Here are 12 crystals of space group P-1. Their bulk modulus, shear modulus and volume per atom were calculated with SevenNet-0 in SevenNet 0.13.0. The mean atomic mass needs no calculation, just the formula.

| crystal | mean atomic mass (u) | bulk modulus (GPa) | shear modulus (GPa) | volume per atom (Å³) |
|---|---|---|---|---|
| SiGe2SnO8 | 35.0 | 212.97 | 118.15 | 9.958 |
| Na4Ta3SbO12 | 47.4 | 119.92 | 88.53 | 12.046 |
| ZrTi2NbO8 | 34.0 | 196.22 | 76.98 | 11.788 |
| Ta2NbMoO8 | 56.6 | 199.42 | 62.35 | 12.387 |
| Y4Ti3NiO12 | 37.5 | 163.56 | 58.14 | 11.656 |
| Sr5Sb2PO12 | 45.2 | 108.06 | 50.18 | 13.822 |
| Na2CuW2O8 | 46.6 | 55.90 | 25.97 | 12.865 |
| Na3Y3Se2S4 | 51.8 | 41.86 | 22.52 | 24.093 |
| SrAs2H4O8 | 24.6 | 35.73 | 18.83 | 12.371 |
| Ba2Si3Ge | 71.9 | 40.09 | 13.59 | 27.060 |
| MgAs2H4O8 | 20.4 | 23.81 | 12.98 | 12.555 |
| Nb4S5O5 | 43.7 | 36.08 | 11.45 | 22.899 |

Where the shear modulus is higher, the volume per atom is mostly smaller. Sr5Sb2PO12 breaks the pattern relative to SrAs2H4O8, with a higher shear modulus (50.18 GPa vs 18.83 GPa) but a larger volume per atom (13.822 Å³ vs 12.371 Å³). A further case is Na3Y3Se2S4, whose shear modulus of 22.52 GPa is higher than the 12.98 GPa of MgAs2H4O8, even though its volume per atom of 24.093 Å³ is larger than the 12.555 Å³ of MgAs2H4O8. At 27.060 Å³, the volume per atom of Ba2Si3Ge is the largest here. The volume per atom of SiGe2SnO8, 9.958 Å³, is the smallest.